Here we collect the minimum optical phonon frequency and estimated Vickers hardness of 6 crystals of space group Imm2 that contain tin. The values come from calculations with PET-OMAD-S, run in UPET 0.3.1.

| crystal | min. optical phonon at Γ (cm⁻¹) | estimated Vickers hardness (GPa) |
|---|---|---|
| Si5Sn | 81.6 | 6 |
| Si3Ge3Sn4 | 38.9 | 4 |
| SiSn8C | 18.5 | 3 |
| Si4Ge5Sn | 50.4 | 6 |
| SiSn | 62.2 | 4 |
| Si3Ge2Sn | 62.8 | 5 |

In this table, the minimum optical phonon frequency of Si5Sn is the highest, at 81.6 cm⁻¹. That of SiSn8C is the lowest, at 18.5 cm⁻¹. The minimum optical phonon frequency and the estimated Vickers hardness tend to rise together. A higher minimum optical phonon frequency usually goes with a higher estimated Vickers hardness. Si3Ge2Sn and Si4Ge5Sn go against this trend. Si3Ge2Sn has the higher minimum optical phonon frequency of the two, 62.8 cm⁻¹ against 50.4 cm⁻¹. Yet its estimated Vickers hardness is lower: 5 GPa against 6 GPa.